Calculations with WC in ABINIT give the band gaps of the 10 crystals that contain yttrium listed in the table below. A word on the structures: they were relaxed with r2SCAN before the calculations reported here. The mean atomic mass in the table is not a result of the calculations. It follows directly from the formula.

| crystal | band gap (eV) | mean atomic mass (u) |
|---|---|---|
| Y2ScIn3N6 (C2) | 1.26 | 54.3 |
| YOF (P4/nmm) | 4.96 | 41.3 |
| YInAu2 (Heusler) | 0.00 | 149.4 |
| YAgTeS (Pmm2) | 0.19 | 89.1 |
| YTlAu2 (Heusler) | 0.00 | 171.8 |
| YTaO4 (P-4m2) | 2.34 | 55.6 |
| YOF (half-Heusler) | 5.72 | 41.3 |
| YCdAu2 (Heusler) | 0.00 | 148.8 |
| YOF (R-3m) | 4.93 | 41.3 |
| Cs3YBr6 (Fm-3m) | 4.15 | 96.7 |

Among the 3 crystals that contain fluorine, the mean band gap is 5.20 eV. The remaining crystals have a mean of 1.13 eV. A larger band gap mostly goes together with a lower mean atomic mass in this table, although some crystals depart from this. Cs3YBr6 is an exception: its band gap is larger than that of Y2ScIn3N6 (4.15 eV against 1.26 eV), yet its mean atomic mass is higher, 96.7 u against 54.3 u.

With WC, calculated band gaps tend to come out smaller than the measured values.